The table lists the formation energy, volume per atom and effective electron mass of 9 crystals of four elements. All values were calculated with r2SCAN+rVV10 in VASP.

| crystal | formation energy (eV/atom) | volume per atom (Å³) | electron mass (mₑ) |
|---|---|---|---|
| LaYAl2O6 (P-3m1) | −3.519 | 12.524 | 0.408 |
| Hg3Bi2S2Cl8 (C2/m) | −0.929 | 26.496 | 1.454 |
| Mg2AsPSe6 (R3) | −0.667 | 24.348 | 0.601 |
| YScAg2S4 (Cmm2) | −1.533 | 20.289 | 1.077 |
| ZrHfTi2O8 (P422) | −3.645 | 10.375 | 3.228 |
| PtSnSe2S2 (P2/m) | −0.527 | 22.694 | 0.556 |
| Pb8Te3Se4S (Pm) | −0.585 | 30.944 | 0.156 |
| SrSc2B2O7 (R32) | −3.209 | 16.489 | 0.615 |
| ZrHfSeS3 (P3m1) | −1.798 | 23.232 | 0.578 |

At the top of the range in volume per atom stands Pb8Te3Se4S, with 30.944 Å³. At the bottom stands ZrHfTi2O8, with 10.375 Å³. As a tendency, the formation energy is higher in crystals whose volume per atom is larger. This does not hold for every pair.

Hg3Bi2S2Cl8 and PtSnSe2S2 go against this tendency. The volume per atom of Hg3Bi2S2Cl8 is larger, 26.496 Å³ against 22.694 Å³. Yet its formation energy is lower, −0.929 eV/atom against −0.527 eV/atom. The mean volume per atom is 13.129 Å³ for the 3 crystals that contain oxygen. It is 24.667 Å³ for the remaining crystals.